The following values of ionisation energy, electron affinity and band gap were computed for 11 films with (100) faces. All calculations were performed with LDA in Quantum ESPRESSO. Prior to these calculations, each crystal structure was relaxed with r2SCAN.

```
crystal       crystal structure             film  ionisation energy (eV)  electron affinity (eV)  band gap (eV)
NaBF4(100)                 Cmcm           10.2 Å                   9.739                   1.982           7.76
HfO2(100)                Pca2_1           10.4 Å                   7.413                   3.290           4.12
CsCSN(100)                 Pnma           15.9 Å                   5.729                   1.691           4.04
PbHBrO(100)                Pnma           10.9 Å                   6.817                   4.138           2.68
GaB2N3(100)                Imm2            8.2 Å                   6.101                   4.048           2.05
SiO2(100)                C222_1           13.0 Å                   7.151                   5.136           2.02
V2O5(100)                  Pmmn            7.1 Å                   7.975                   6.002           1.97
Sc3InN4(100)             I4/mmm            4.5 Å                   4.288                   2.983           1.30
Cd2TeSe(100)             Pmn2_1            8.9 Å                   5.684                   4.460           1.22
SiGe(100)                  Ama2  7.8 Å, H-capped                   4.692                   3.625           1.07
SiC(100)                   C2/m           19.9 Å                   4.326                   3.802           0.52
```

As a rule, though not without exceptions, the band gap is larger for those crystals whose ionisation energy is higher. Exceptions do occur. For V2O5(100), an ionisation energy of 7.975 eV is found together with a band gap of 1.97 eV, and for CsCSN(100), an ionisation energy of 5.729 eV together with a band gap of 4.04 eV. Thus V2O5(100) has the higher ionisation energy, but its band gap is smaller.